### Degrees of spin polarisation near the Fermi level for a set of crystals of space group P4/mmm

I calculated degrees of spin polarisation near the Fermi level for 11 crystals of space group P4/mmm with PBEsol, using Quantum ESPRESSO. The results are collected in the table below. I derived the mean atomic mass from each formula. It is not a calculated result.

| crystal | mean atomic mass (u) | degree of spin polarisation (%) |
|---|---|---|
| BaCaCr2O6 | 38 | 85.3 |
| VPbSeO2 | 74 | 79.5 |
| CaTi3O6 | 28 | 73.0 |
| Co6PdPt | 82 | 72.9 |
| Co6NiPt | 76 | 70.2 |
| Fe4Co3Ni | 57 | 69.0 |
| HfFe2W | 119 | 62.7 |
| TaCrC2 | 64 | 47.1 |
| Mn6ZnGaC2 | 49 | 41.8 |
| GaFe2Co3 | 60 | 23.0 |
| Fe2Ni3Ru | 65 | 19.0 |

Of all the crystals, BaCaCr2O6 has the highest degree of spin polarisation near the Fermi level, at 85.3 %, and Fe2Ni3Ru has the lowest, at 19.0 %. Comparing the degree of spin polarisation near the Fermi level with the mean atomic mass, I find no consistent pattern. Averaged over the 3 crystals that contain oxygen, the degree of spin polarisation near the Fermi level is 79.3 %, against 50.7 % for the remaining ones. The degree of spin polarisation near the Fermi level hardly separates CaTi3O6 from Co6PdPt (73.0 % against 72.9 %). The mean atomic mass, however, does: 28 u for CaTi3O6, 82 u for Co6PdPt.